Below, 12 gallium vacancies are listed together with their outward shift of the neighbours and maximum shift of a host atom. All values were computed in VASP with PBE.

```
crystal      crystal structure                                      defect  mean outward shift of neighbours (Å)  max. shift of a host atom (Å)
GaInAs2                   P3m1                Ga vacancy, cell of 35 atoms                                -0.190                           0.59
Al2Ga3In3N8               P3m1  Ga vacancy (site 3 of 3), cell of 47 atoms                                 0.362                           0.41
AlGaInN3                    Cm  Ga vacancy (site 2 of 2), cell of 35 atoms                                 0.216                           0.27
AlGa2As2P                I-4m2                Ga vacancy, cell of 29 atoms                                -0.159                           0.26
Ga4SbAs3                   R3m  Ga vacancy (site 3 of 4), cell of 31 atoms                                -0.197                           0.25
Al2GaAsP2                 P3m1                Ga vacancy, cell of 23 atoms                                -0.171                           0.20
AlGaInP3                    Cm                Ga vacancy, cell of 35 atoms                                -0.074                           0.20
Ga4InSbP4                  R3m  Ga vacancy (site 3 of 4), cell of 29 atoms                                -0.032                           0.20
AlGa2In3P6                P3m1  Ga vacancy (site 1 of 2), cell of 35 atoms                                -0.001                           0.17
Ga2O3                     C2/m  Ga vacancy (4-fold site), cell of 29 atoms                                 0.075                           0.16
GaInP2                      Cm  Ga vacancy (site 1 of 3), cell of 35 atoms                                -0.043                           0.16
Ta6GaPb                   Pm-3                Ga vacancy, cell of 31 atoms                                 0.114                           0.13
```

- The Ga vacancy in Al2Ga3In3N8 and the Ga vacancy in Ga4SbAs3 mark the two ends of the outward shift of the neighbours range, at 0.362 Å and -0.197 Å respectively.
- The outward shift of the neighbours shows no systematic dependence on the maximum shift of a host atom for these crystals.
- Separating the 4 crystals that contain arsenic from the others gives mean outward shifts of the neighbours of -0.179 Å and 0.077 Å, respectively.